# Films that contain gold: mean nearest-neighbour distance and work function

The table lists the mean nearest-neighbour distance and work function of 8 films that contain gold, as calculated with WC in SIESTA 5.4.2.

| crystal | crystal structure | film | mean nearest-neighbour distance (Å) | work function (eV) |
|---|---|---|---|---|
| CuAuSn2(10-10) | P-3m1 | 11.0 Å | 2.657 | 4.25 |
| CaMg2Cd3Au6(110) | – | 7 Å, Mg at the surface | 2.870 | 4.27 |
| CaCdAu2(110) | – | 7 Å, Ca at the surface | 2.919 | 3.41 |
| InAuSn2(110) | – | 7 Å, In at the surface | 3.017 | 4.06 |
| AgAu2Sn(100) | – | 7 Å, Au at the surface | 2.905 | 4.65 |
| InAuPd(010) | – | 7 Å, Au at the surface | 2.752 | 4.67 |
| Cu3AuPt(001) | – | 13 Å, Au at the surface | 2.563 | 4.89 |
| InCu2Au3Sn6(110) | – | 7 Å, Cu at the surface | 2.819 | 4.30 |

- Work function and mean nearest-neighbour distance tend to run in opposite directions: where the work function is larger, the mean nearest-neighbour distance is mostly smaller.
- An exception is found for AgAu2Sn(100) and CuAuSn2(10-10): the work function of AgAu2Sn(100) is larger (4.65 eV against 4.25 eV), yet its mean nearest-neighbour distance is larger (2.905 Å against 2.657 Å).
- For InAuSn2(110), a mean nearest-neighbour distance of 3.017 Å is calculated, which is the largest in the table. The smallest mean nearest-neighbour distance is that of Cu3AuPt(001), 2.563 Å.